Maximum shift of a host atom and density of states near the Fermi level of zirconium vacancies

All values in the following table come from PBE+D3(BJ) calculations in VASP and give the maximum shift of a host atom and density of states near the Fermi level of 11 zirconium vacancies.

| crystal | crystal structure | defect | max. shift of a host atom (Å) | DOS within 0.4 eV of the Fermi level (states/eV per atom) |
|---|---|---|---|---|
| ZrMoS4 | Pmma | Zr vacancy, cell of 23 atoms | 0.6 | 0.58 |
| ZrTiSe2S2 | P-3m1 | Zr vacancy, cell of 23 atoms | 0.0 | 0.51 |
| ZrSnTe4 | P3m1 | Zr vacancy, cell of 23 atoms | 1.2 | 0.45 |
| ZrTeSe | P3m1 | Zr vacancy, cell of 26 atoms | 0.1 | 0.38 |
| ZrHfTe2Se2 | P2/m | Zr vacancy, cell of 23 atoms | 0.4 | 0.37 |
| ZrTiTe2Se2 | P2/m | Zr vacancy, −0.8% biaxial strain in the (001) plane, cell of 23 atoms | 0.3 | 0.37 |
| ZrTe2 | CdI2 type | Zr vacancy, cell of 26 atoms | 1.0 | 0.37 |
| ZrTiSe4 | P2/m | Zr vacancy, cell of 23 atoms | 0.4 | 0.34 |
| ZrSe3 | P2_1/m | Zr vacancy, cell of 31 atoms | 0.5 | 0.33 |
| Zr2Pt3Se7S3 | P3m1 | Zr vacancy (next to 6 Se), cell of 44 atoms | 0.3 | 0.32 |
| ZrHfTeS3 | P3m1 | Zr vacancy, cell of 23 atoms | 0.3 | 0.21 |

Of all the crystals in the table, the Zr vacancy in ZrSnTe4 has the largest maximum shift of a host atom at 1.2 Å, while the Zr vacancy in ZrTiSe2S2 has the smallest at 0.0 Å. No clear trend links the density of states near the Fermi level to the maximum shift of a host atom in the data shown here. The 7 crystals that contain selenium have a mean maximum shift of a host atom of 0.3 Å, while the others average 0.8 Å.